I ran PBE calculations in VASP for 6 crystals of space group P2_1, and the table collects the resulting formation energy, mean nearest-neighbour distance and density.

```
crystal	formation energy (eV/atom)	mean nearest-neighbour distance (Å)	density (g/cm³)
ZnTl2ICl3	-1.03	2.603	4.726
ZnTl2I2Cl2	-0.94	2.661	5.036
TiGeAs2O	-0.70	2.072	4.310
ScVSiGe	-0.52	2.514	5.063
Ni2SbPS2	-0.30	2.288	5.742
AlGaCo2Cu2As2	-0.15	2.355	7.217
```

The highest density in the table belongs to AlGaCo2Cu2As2 (7.217 g/cm³), and the lowest to TiGeAs2O (4.310 g/cm³). On the whole, the density rises along with the formation energy: where the formation energy is higher, the density is usually higher too. The trend does not hold everywhere. TiGeAs2O has a higher formation energy than ZnTl2ICl3 (−0.70 eV/atom vs. −1.03 eV/atom), and still its density (4.310 g/cm³) is lower than that of ZnTl2ICl3 (4.726 g/cm³).